### Exercise: entropy at 298 K and longitudinal speed of sound for crystals that contain scandium

The table holds calculated entropy at 298 K and longitudinal speed of sound for 10 crystals that contain scandium. The method was PET-OMAD-S, and the program was UPET.

```
crystal      structure  entropy at 298 K (J/(K·mol of atoms))  longitudinal speed of sound (km/s)
ScPt         CsCl type                                   42.7                               4.078
Y3ScNi4Bi4       P-43m                                   37.0                               4.170
YSc3Ag4          Im-3m                                   42.0                               4.223
ScGaCu2        Heusler                                   36.2                               4.689
Sc2SeS          P4/mmm                                   28.7                               5.940
YSc3S4           Pm-3m                                   26.4                               6.535
Sc6InSnC2        Fm-3m                                   25.5                               6.688
ScAl3       Cu3Au type                                   24.0                               7.310
ScAlN2          P4/mmm                                   15.6                              10.232
ScB2            P6/mmm                                   11.7                              10.576
```

- Of all the crystals, ScB2 has the highest longitudinal speed of sound. It is 10.576 km/s. At the other end stands ScPt, with 4.078 km/s.
- As a rule, the longitudinal speed of sound is lower in the crystals whose entropy at 298 K is higher. The rule is not strict.
- The trend fails for YSc3Ag4 and Y3ScNi4Bi4. Their entropy at 298 K values are 42.0 J/(K·mol of atoms) and 37.0 J/(K·mol of atoms). Their longitudinal speed of sound values are 4.223 km/s and 4.170 km/s. The longitudinal speed of sound of YSc3Ag4 is higher, although its entropy at 298 K is higher.
- On average, the longitudinal speed of sound is 4.976 km/s for the crystals that contain yttrium, of which there are 3. It is 7.073 km/s for the rest.